# Table of density of states near the Fermi level and mean nearest-neighbour distance for single layers that contain selenium

Listed here are 20 single layers that contain selenium, each with its density of states near the Fermi level and mean nearest-neighbour distance as calculated in GPAW 26.7.0 at the PBE+D3(BJ) level.

```
crystal       DOS within 0.2 eV of the Fermi level (states/eV per atom)  mean nearest-neighbour distance (Å)
TaTeSe                                                             0.95                                 2.66
TaPtSeS3                                                           0.65                                 2.43
NiPtSe2                                                            0.63                                 2.37
HfTaTe2Se2                                                         0.50                                 2.68
Hf2VSe2S4                                                          0.50                                 2.49
VPtTe2Se2                                                          0.48                                 2.52
TiTeSe                                                             0.45                                 2.61
GaIn2Se4                                                           0.44                                 2.58
Nb2Mo2Te5Se3                                                       0.44                                 2.68
HgSnSe3                                                            0.37                                 2.72
VMo3Te7Se                                                          0.36                                 2.68
VPt3Se8                                                            0.33                                 2.52
Hf3TaSe7S                                                          0.33                                 2.59
TaSbSe4                                                            0.28                                 2.63
GePbSe2S2                                                          0.27                                 2.52
TiSnSe3S                                                           0.20                                 2.54
Hf4Te4SeS3                                                         0.18                                 2.66
HfSnSe2S2                                                          0.17                                 2.61
GeSeS                                                              0.14                                 2.48
GaTlTeSe                                                           0.08                                 2.67
```

In this table the density of states near the Fermi level and the mean nearest-neighbour distance show no clear relation to each other.